Formation energy, transverse speed of sound, elastic constant C12 and elastic constant C11 of crystals of space group P3m1

Here are 12 crystals of space group P3m1. The columns show formation energy, transverse speed of sound, elastic constant C12 and elastic constant C11. These are calculated values. The method is SevenNet-0, and the program is SevenNet.

```json
[
  {"crystal": "NiAg2Pt", "formation energy (eV/atom)": 0.096, "transverse speed of sound (km/s)": 1.7, "C12 (GPa)": 159.09, "C11 (GPa)": 237.08},
  {"crystal": "Si7PbC8", "formation energy (eV/atom)": 0.052, "transverse speed of sound (km/s)": 4.7, "C12 (GPa)": 116.84, "C11 (GPa)": 319.53},
  {"crystal": "Ag2AuSn", "formation energy (eV/atom)": 0.035, "transverse speed of sound (km/s)": 0.8, "C12 (GPa)": 61.68, "C11 (GPa)": 67.55},
  {"crystal": "Si7SnC8", "formation energy (eV/atom)": -0.072, "transverse speed of sound (km/s)": 5.4, "C12 (GPa)": 121.21, "C11 (GPa)": 334.61},
  {"crystal": "Hg3TeSeS", "formation energy (eV/atom)": -0.160, "transverse speed of sound (km/s)": 1.1, "C12 (GPa)": 31.64, "C11 (GPa)": 50.84},
  {"crystal": "Si7GeC8", "formation energy (eV/atom)": -0.188, "transverse speed of sound (km/s)": 5.8, "C12 (GPa)": 142.67, "C11 (GPa)": 379.27},
  {"crystal": "ZrNb2Mn8Al", "formation energy (eV/atom)": -0.194, "transverse speed of sound (km/s)": 1.9, "C12 (GPa)": 160.10, "C11 (GPa)": 221.03},
  {"crystal": "TaWMoAs3", "formation energy (eV/atom)": -0.209, "transverse speed of sound (km/s)": 2.1, "C12 (GPa)": 143.62, "C11 (GPa)": 198.55},
  {"crystal": "Al3Sb2As", "formation energy (eV/atom)": -0.268, "transverse speed of sound (km/s)": 2.3, "C12 (GPa)": 38.29, "C11 (GPa)": 81.23},
  {"crystal": "CrMoN2", "formation energy (eV/atom)": -0.423, "transverse speed of sound (km/s)": 3.0, "C12 (GPa)": 236.93, "C11 (GPa)": 389.28},
  {"crystal": "TiNbC", "formation energy (eV/atom)": -0.661, "transverse speed of sound (km/s)": 3.3, "C12 (GPa)": 114.58, "C11 (GPa)": 314.05},
  {"crystal": "ZrHfNbN3", "formation energy (eV/atom)": -1.495, "transverse speed of sound (km/s)": 3.0, "C12 (GPa)": 229.78, "C11 (GPa)": 399.99}
]
```

The transverse speed of sound and the elastic constant C11 tend to rise together. A higher transverse speed of sound usually comes with a higher elastic constant C11. Some crystals may not follow. Not every pair fits. Si7SnC8 has the higher transverse speed of sound, 5.4 km/s compared with 3.0 km/s for ZrHfNbN3. Its elastic constant C11, 334.61 GPa, is lower than the 399.99 GPa of ZrHfNbN3. ZrHfNbN3 has the highest elastic constant C11 in the table, at 399.99 GPa. Hg3TeSeS has the lowest, at 50.84 GPa. 4 of the crystals contain carbon. Their mean elastic constant C11 is 336.87 GPa. For the others it is 205.69 GPa. Here the elastic constant C11 drops steadily: Si7GeC8 379.27 GPa, Si7SnC8 334.61 GPa, Si7PbC8 319.53 GPa. The only change is one element, going down its group.